Computed with r2SCAN (unnamed code): mean nearest-neighbour distance, degree of spin polarisation near the Fermi level and density for 10 crystals of space group Cmmm. Mean atomic mass comes straight from the formula, not from the calculations.

| crystal | mean nearest-neighbour distance (Å) | mean atomic mass (u) | degree of spin polarisation (%) | density (g/cm³) |
|---|---|---|---|---|
| CoW7 | 2.70 | 168.23 | 15.12 | 18.10 |
| Fe7Co | 2.46 | 56.23 | 59.90 | 8.07 |
| NbVO4 | 1.99 | 34.64 | 96.27 | 5.22 |
| SrCo2O3 | 1.99 | 42.25 | 47.76 | 5.38 |
| SrNi2O3 | 1.98 | 42.17 | 40.62 | 5.46 |
| BaNi3O4 | 1.97 | 47.18 | 99.64 | 5.36 |
| TiRuO4 | 1.96 | 35.49 | 90.38 | 5.57 |
| VIrO4 | 1.93 | 51.19 | 38.24 | 8.30 |
| TiVO4 | 1.92 | 27.13 | 100.00 | 4.45 |
| FeNiH4 | 1.65 | 19.76 | 47.44 | 4.89 |

- Crystals with a higher density mostly have a lower degree of spin polarisation near the Fermi level.
- TiRuO4 and FeNiH4 go against this: TiRuO4 has the higher density (5.57 g/cm³ vs 4.89 g/cm³), yet its degree of spin polarisation near the Fermi level is higher (90.38 % vs 47.44 %).
- The degree of spin polarisation near the Fermi level ranges from 15.12 % for CoW7 to 100.00 % for TiVO4.